Density of states near the Fermi level and mean nearest-neighbour distance of crystals of space group Pmm2

Density of states near the Fermi level and mean nearest-neighbour distance of 13 crystals of space group Pmm2, from WC calculations in SIESTA 5.4.2.

```
crystal      DOS within 0.2 eV of the Fermi level (states/eV per atom)  mean nearest-neighbour distance (Å)
Mn2Co2Ni3Pd                                                      1.230                                2.462
Ti3Zn                                                            1.033                                2.772
BaNiTeS                                                          0.631                                2.614
HfNbW2C4                                                         0.623                                2.196
TiNbV2Si4                                                        0.566                                2.560
TiNbMo2Si4                                                       0.512                                2.599
TiNbGe2                                                          0.508                                2.727
TiWGe2                                                           0.409                                2.661
NbW2MoC4                                                         0.365                                2.186
BaCrTeS                                                          0.313                                2.671
InSbAsP                                                          0.300                                2.727
ZnAg6Si                                                          0.242                                2.749
ReMoO6                                                           0.160                                1.861
```

Of all entries, Mn2Co2Ni3Pd has the highest density of states near the Fermi level and ReMoO6 the lowest density of states near the Fermi level, with 1.230 states/eV per atom and 0.160 states/eV per atom. No clear link between density of states near the Fermi level and mean nearest-neighbour distance appears here.